This table gives 15 crystals of space group Fd-3m with their net spin moment per atom and formation energy, calculated in VASP with PBE. The mean atomic mass column comes from the formula, not from the calculations.

```
crystal	net moment per atom (μB)	mean atomic mass (u)	formation energy (eV/atom)
Co3Pt3C	0.800	111	0.258
Fe3Pd2BiAs	1.099	95	0.141
Cd3FeNi2	0.595	85	-0.004
Na8VBi4	0.077	82	-0.266
Co6NiAg6Si2	0.000	74	0.365
Co2Mo4C	0.105	73	-0.080
Ni2Mo3Si	0.000	72	-0.239
Nb3Fe2CoB	0.574	66	-0.159
Ti3VNi2	0.000	52	-0.240
Cr3Co3B	0.000	49	0.101
Mg3GaNi2	0.000	43	-0.308
Mg3TiNi2	0.000	40	-0.264
CuO2	0.331	32	-0.047
FeO2	0.667	29	-1.123
MgNiO2	0.500	29	-1.672
```

On the whole, formation energy follows mean atomic mass: the higher the mean atomic mass, the higher the formation energy, with exceptions. Compare Na8VBi4 and Cr3Co3B. Na8VBi4 has a higher mean atomic mass (82 u vs 49 u), but its formation energy is lower: -0.266 eV/atom vs 0.101 eV/atom.